This table covers 12 point defects in crystals that contain zirconium. For each crystal it gives defect formation energy and density of states near the Fermi level. The values come from PBEsol calculations run in Quantum ESPRESSO 7.5.

| crystal | crystal structure | defect | defect formation energy (eV) | DOS within 0.4 eV of the Fermi level (states/eV per atom) |
|---|---|---|---|---|
| Zr3TiC4 | Pm-3m | C vacancy (next to 6 Zr), cell of 31 atoms | 1.18 | 0.208 |
| Zr3Hg | Pm-3n | Zr vacancy, cell of 31 atoms | 2.31 | 0.958 |
| Zr2N | P4_2/mnm | O interstitial, cell of 25 atoms | −4.61 | 0.488 |
| ZrTaNb2N4 | P-6m2 | Zr vacancy, cell of 31 atoms | 2.38 | 0.270 |
| ZrTi3Si8 | Cm | Ti vacancy (site 1 of 2), cell of 23 atoms | 3.64 | 0.308 |
| ZrTiN2 | R-3m | Ti vacancy, cell of 27 atoms | 3.51 | 0.282 |
| ZrTa7C8 | I4/mmm | Ta vacancy (site 2 of 3), cell of 31 atoms | 4.70 | 0.277 |
| ZrHfN2 | P4/nmm | Hf vacancy, cell of 31 atoms | 2.94 | 0.269 |
| Zr2InC | P6_3/mmc | Zr vacancy, cell of 31 atoms | 5.66 | 0.482 |
| ZrHfTi2N4 | Pmm2 | Hf vacancy, cell of 31 atoms | 4.08 | 0.311 |
| ZrN | NiAs type | O interstitial, cell of 37 atoms | −0.59 | 0.254 |
| ZrHfTi2Si8 | C222 | Si vacancy (next to 2 Hf, 9 Si and 3 Ti), cell of 35 atoms | 2.60 | 0.424 |

For the Zr vacancy in Zr3Hg, the density of states near the Fermi level is 0.958 states/eV per atom. No other crystal in the table reaches this value. At the other end, the C vacancy in Zr3TiC4 has the lowest density of states near the Fermi level, 0.208 states/eV per atom. No clear tendency links the defect formation energy to the density of states near the Fermi level in these data. All defects are treated as neutral. The defect energies assume that atoms are exchanged with the pure elements.